Computed Young's modulus, lattice parameter a and elastic constant C11 for crystals of space group P-6

For 9 crystals of space group P-6, we calculated Young's modulus, lattice parameter a and elastic constant C11 with PBE in the unnamed code. The results are in the table.

```
crystal	Young's modulus (GPa)	a (Å)	C11 (GPa)
Ti3Sn3N8	86.5	8.6397	148
Si3Ge3N8	251.6	7.8909	332
Hf3Si3N8	120.8	8.3705	223
Zr3Si3N8	102.9	8.4054	194
Hf3Sn3N8	69.8	8.9333	134
Ti3Si3N8	157.2	8.0803	251
Ge3Sn3N8	132.9	8.5155	163
Zr3Sn3N8	49.4	8.9629	114
Hf3Ge3N8	105.6	8.5952	187
```

The elastic constant C11 is highest for Si3Ge3N8, with 332 GPa, and lowest for Zr3Sn3N8, with 114 GPa. In most cases, the crystal with the larger lattice parameter a has the lower elastic constant C11. Hf3Ge3N8 is an exception. Its lattice parameter a is larger than that of Ge3Sn3N8 (8.5952 Å against 8.5155 Å), but its elastic constant C11 is higher (187 GPa against 163 GPa). The elastic constant C11 goes down with each step down the group. The values are Hf3Si3N8 223 GPa, Hf3Ge3N8 187 GPa, Hf3Sn3N8 134 GPa.